Below are the bulk modulus, density and longitudinal speed of sound of 17 crystals that contain strontium, all calculated in SevenNet at the SevenNet-0 level.

| crystal | structure | bulk modulus (GPa) | density (g/cm³) | longitudinal speed of sound (km/s) |
|---|---|---|---|---|
| Sr2MgSb2 | Cmc2_1 | 30.41 | 4.2 | 3.3 |
| SrAs2H4O8 | P-1 | 35.73 | 3.3 | 4.3 |
| SrAgSCl | P4/nmm | 38.61 | 4.6 | 3.3 |
| Sr2NbBiO6 | Amm2 | 38.75 | 3.9 | 3.7 |
| Sr5CaGeSnO2 | Amm2 | 43.96 | 4.4 | 4.1 |
| Sr3CaIn2Pd4 | P1 | 48.00 | 6.2 | 3.3 |
| SrMoSnO6 | P312 | 78.99 | 4.9 | 4.9 |
| Sr2TiPbO6 | P4mm | 81.63 | 6.0 | 4.8 |
| BaSr3In4O10 | P1 | 98.00 | 5.7 | 5.2 |
| Sr2HfTiO6 | Amm2 | 130.94 | 6.1 | 6.1 |
| BaSrRu2O6 | Imm2 | 143.21 | 6.7 | 5.3 |
| Sr4Hf3NbO12 | P-1 | 150.02 | 7.0 | 5.8 |
| Sr4HfNb3O12 | P-1 | 158.22 | 6.1 | 6.2 |
| SrTiO3 | cubic perovskite | 166.84 | 5.0 | 7.8 |
| Sr2HfTiO6 | Fm-3m | 168.57 | 6.3 | 6.9 |
| SrNb2PbO6 | P4/mmm | 169.14 | 7.0 | 6.0 |
| BaSr2Nb3O9 | P4/mmm | 170.29 | 5.9 | 6.7 |

With density 6.2 g/cm³ for Sr3CaIn2Pd4 and 6.3 g/cm³ for Sr2HfTiO6 (Fm-3m), the two are close, yet their bulk moduli differ clearly: 48.00 GPa against 168.57 GPa. Crystals with a higher density mostly have a higher bulk modulus as well. Compare Sr3CaIn2Pd4 and SrTiO3: the density is 6.2 g/cm³ against 5.0 g/cm³, so higher for Sr3CaIn2Pd4, but the bulk modulus of Sr3CaIn2Pd4, 48.00 GPa, is lower than the 166.84 GPa of SrTiO3. BaSrRu2O6 and BaSr2Nb3O9 likewise run against the trend, since the density of BaSrRu2O6 is higher, 6.7 g/cm³ compared with 5.9 g/cm³, while its bulk modulus is lower, 143.21 GPa compared with 170.29 GPa.